The table below lists the longitudinal speed of sound, shear modulus and Poisson's ratio I have calculated so far for 12 crystals that contain manganese, using SevenNet-0 in SevenNet. The column of mean atomic mass is derived from the formula of each crystal rather than calculated.

```json
[
  {"crystal": "Mn3FeIr12 (Im-3m)", "mean atomic mass (u)": 157.96, "longitudinal speed of sound (km/s)": 4.4, "shear modulus (GPa)": 71, "Poisson's ratio": 0.38},
  {"crystal": "Mn2NiIr (C2/m)", "mean atomic mass (u)": 90.20, "longitudinal speed of sound (km/s)": 5.8, "shear modulus (GPa)": 72, "Poisson's ratio": 0.40},
  {"crystal": "Mn5CoSn6 (Immm)", "mean atomic mass (u)": 87.16, "longitudinal speed of sound (km/s)": 4.2, "shear modulus (GPa)": 40, "Poisson's ratio": 0.29},
  {"crystal": "ScTaMnCo (P4mm)", "mean atomic mass (u)": 84.94, "longitudinal speed of sound (km/s)": 4.7, "shear modulus (GPa)": 29, "Poisson's ratio": 0.42},
  {"crystal": "MnNi2Pd3Ge3 (Amm2)", "mean atomic mass (u)": 78.83, "longitudinal speed of sound (km/s)": 3.9, "shear modulus (GPa)": 21, "Poisson's ratio": 0.42},
  {"crystal": "MnZn (CsCl type)", "mean atomic mass (u)": 60.16, "longitudinal speed of sound (km/s)": 3.7, "shear modulus (GPa)": 21, "Poisson's ratio": 0.37},
  {"crystal": "MnNi3 (Cu3Au type)", "mean atomic mass (u)": 57.75, "longitudinal speed of sound (km/s)": 5.5, "shear modulus (GPa)": 59, "Poisson's ratio": 0.35},
  {"crystal": "MnFe2CoNi4 (Pmmm)", "mean atomic mass (u)": 57.54, "longitudinal speed of sound (km/s)": 4.9, "shear modulus (GPa)": 52, "Poisson's ratio": 0.33},
  {"crystal": "MnFe3Co2 (P-3m1)", "mean atomic mass (u)": 56.72, "longitudinal speed of sound (km/s)": 4.3, "shear modulus (GPa)": 58, "Poisson's ratio": 0.22},
  {"crystal": "MnIn4FeO8 (F-43m)", "mean atomic mass (u)": 49.86, "longitudinal speed of sound (km/s)": 5.5, "shear modulus (GPa)": 41, "Poisson's ratio": 0.36},
  {"crystal": "KMnS2 (C2/c)", "mean atomic mass (u)": 39.54, "longitudinal speed of sound (km/s)": 2.2, "shear modulus (GPa)": 3, "Poisson's ratio": 0.34},
  {"crystal": "ZrMnO3 (R3c)", "mean atomic mass (u)": 38.83, "longitudinal speed of sound (km/s)": 6.5, "shear modulus (GPa)": 57, "Poisson's ratio": 0.32}
]
```

I find the highest shear modulus for Mn2NiIr, at 72 GPa, and the lowest shear modulus for KMnS2, at 3 GPa. On the whole, a higher shear modulus is mostly found in the crystals whose longitudinal speed of sound is higher. I note an exception in MnIn4FeO8 compared with Mn3FeIr12: its longitudinal speed of sound is higher (5.5 km/s versus 4.4 km/s), while its shear modulus is lower (41 GPa versus 71 GPa).